# Bulk modulus, density and maximum zone-centre phonon frequency without LO shift of crystals that contain magnesium

For 14 crystals that contain magnesium, the bulk modulus, density and maximum zone-centre phonon frequency without LO shift given here were calculated with MACE-MPA-0, using MACE.

\begin{tabular}{lrrrr}
\hline
crystal & structure & bulk modulus (GPa) & density (g/cm³) & max. phonon at Γ, no LO shift (cm⁻¹) \\
\hline
Mg10AlAs & Amm2 & 43.6 & 2.20 & 232.13 \\
Mg2Sn & antifluorite & 43.8 & 3.57 & 199.16 \\
Mg3Cd2Se2S3 & R3m & 48.5 & 3.52 & 356.20 \\
MgZn3Se4 & Pmm2 & 53.3 & 4.53 & 278.52 \\
MgZnCd2S4 & P222\_1 & 55.7 & 3.86 & 343.52 \\
Mg2SiSnAs4 & C2 & 61.5 & 3.94 & 364.10 \\
Mg2Co & P6\_222 & 64.6 & 3.47 & 282.27 \\
MgCd3O4 & P3m1 & 91.2 & 5.58 & 535.56 \\
Ba2MgTeO6 & Fm-3m & 104.2 & 6.18 & 663.80 \\
Ca2Li2Mg2O5 & P-3m1 & 117.6 & 3.06 & 571.97 \\
Mg2ZrO4 & spinel & 131.1 & 4.08 & 688.95 \\
MgCu3O4 & P4/mmm & 163.6 & 6.07 & 420.56 \\
MgNbC2 & P4/mmm & 208.5 & 5.15 & 504.58 \\
MgP2O6 & P4\_2/mnm & 229.9 & 4.09 & 969.02 \\
\hline
\end{tabular}

Where the bulk modulus is higher, the maximum zone-centre phonon frequency without LO shift is mostly higher as well. Not every pair follows the pattern. For MgCu3O4 and Ba2MgTeO6, the bulk moduli are 163.6 GPa and 104.2 GPa, so MgCu3O4 has the higher bulk modulus, yet the maximum zone-centre phonon frequencies without LO shift are 420.56 cm⁻¹ and 663.80 cm⁻¹, and the maximum zone-centre phonon frequency without LO shift of MgCu3O4 is the lower one.